## Maximum atomic spin moment and density of states near the Fermi level across point defects in crystals that contain manganese

Here you will find 11 point defects in crystals that contain manganese, each with its maximum atomic spin moment and density of states near the Fermi level as calculated in CP2K 2026.2 at the LDA level. The structures used here come from an earlier relaxation with PBEsol.

| crystal | crystal structure | defect | max. spin moment of an atom (μB) | DOS within 0.4 eV of the Fermi level (states/eV per atom) |
|---|---|---|---|---|
| MnCuSb | I-4m2 | Cd-doped, cell of 24 atoms | 4.2 | 0.37 |
| Na2Mn2AsP | P4mm | Sb-doped, cell of 24 atoms | 2.1 | 0.60 |
| Mn2SO | R-3m | O vacancy, cell of 27 atoms | 4.2 | 0.59 |
| Mn2Cu2SbAs | P4mm | As-on-Sb antisite, cell of 24 atoms | 3.8 | 0.40 |
| MnAlGe | P4/nmm | Mn vacancy, cell of 23 atoms | 2.5 | 0.48 |
| Mn2CoNiSb2 | R3m | Pb-doped, cell of 24 atoms | 3.7 | 0.49 |
| Mn2Co2N | Cmmm | O-doped, cell of 25 atoms | 2.8 | 0.79 |
| MnB2 | P6/mmm | H interstitial, cell of 25 atoms | 2.4 | 0.28 |
| Na2Mn2SbAs | P4mm | Ge-doped, cell of 24 atoms | 2.5 | 0.66 |
| MnO2 | P4_2/mnm | O vacancy, cell of 23 atoms | 3.2 | 0.32 |
| MnNiSb | half-Heusler | Sb vacancy, cell of 23 atoms | 4.0 | 0.40 |

No clear link between the density of states near the Fermi level and the maximum atomic spin moment shows up in these results.